### Volume per atom and density of crystals of space group P-3m1

Using VASP with LDA, we computed the volume per atom and density of 16 crystals of space group P-3m1. The results are listed in the table. The mean atomic mass was not calculated in the runs. It was worked out from the chemical formula.

```
crystal,volume per atom (Å³),mean atomic mass (u),density (g/cm³)
SrMg,35.45,55.96,2.6
CaMg,29.90,32.19,1.8
GeSb4Te7,29.80,121.07,6.7
CaMg2Bi2,28.27,101.33,6.0
Mg3Sb2,24.96,63.29,4.2
SrAl2Cl2,24.39,42.50,2.9
CaZn2Sb2,23.95,82.87,5.7
SrAl2Ge2,22.03,57.37,4.3
Ba2H3I,21.99,67.43,5.1
Sc2C,17.02,33.97,3.3
Al3Pt2,15.58,94.22,10.0
Ta3N,14.27,139.21,16.2
Al3Cu2,14.10,41.61,4.9
Mg2PbN2,14.01,56.76,6.7
Y2CF2,13.93,45.56,5.4
In2O3,11.95,55.53,7.7
```

The density ranged from 1.8 g/cm³ for CaMg to 16.2 g/cm³ for Ta3N. When the crystals were compared, those with a higher density mostly also had a higher mean atomic mass. An exception to this was In2O3: its density (7.7 g/cm³) was higher than that of Ba2H3I (5.1 g/cm³), but its mean atomic mass (55.53 u) was lower than that of Ba2H3I (67.43 u). The lower density of Ba2H3I came from the space its atoms occupied. Its volume per atom was 21.99 Å³, compared with 11.95 Å³ for In2O3, and this outweighed the higher atomic mass.

As a rule, LDA underestimates volumes a little, so the densities it gives come out slightly high.